## Table of shear modulus, Debye temperature and minimum optical phonon frequency for crystals of space group P2

I calculated the shear modulus, Debye temperature and minimum optical phonon frequency of 8 crystals of space group P2 with MACE-MPA-0+D3(BJ) in MACE, and the table below lists the results. Unlike the other columns, the mean atomic mass is not computed but read off the formula.

```
crystal    mean atomic mass (u)  shear modulus (GPa)  elastic Debye temperature (K)  min. optical phonon at Γ (cm⁻¹)
LuYTa2O8                  62.81                 62.9                            391                            94.75
Lu2TaNbO8                 62.65                 64.8                            397                           102.67
LuScTa2O8                 59.15                 62.3                            402                            93.31
La2TaNbO8                 56.64                 57.8                            405                           101.34
Y2TaNbO8                  48.30                 65.0                            456                           121.99
Sc2TaNbO8                 40.98                 66.8                            498                           112.55
HfSi2SnO8                 40.11                 76.4                            533                           107.76
TaNbAl2O8                 37.98                 89.0                            582                           128.97
```

The minimum optical phonon frequency of TaNbAl2O8, 128.97 cm⁻¹, is the highest minimum optical phonon frequency here, while that of LuScTa2O8, 93.31 cm⁻¹, is the lowest minimum optical phonon frequency. On the whole the minimum optical phonon frequency goes up with the shear modulus, with some exceptions. One exception is HfSi2SnO8: its shear modulus is higher than that of Y2TaNbO8 (76.4 GPa against 65.0 GPa), yet its minimum optical phonon frequency is lower (107.76 cm⁻¹ against 121.99 cm⁻¹).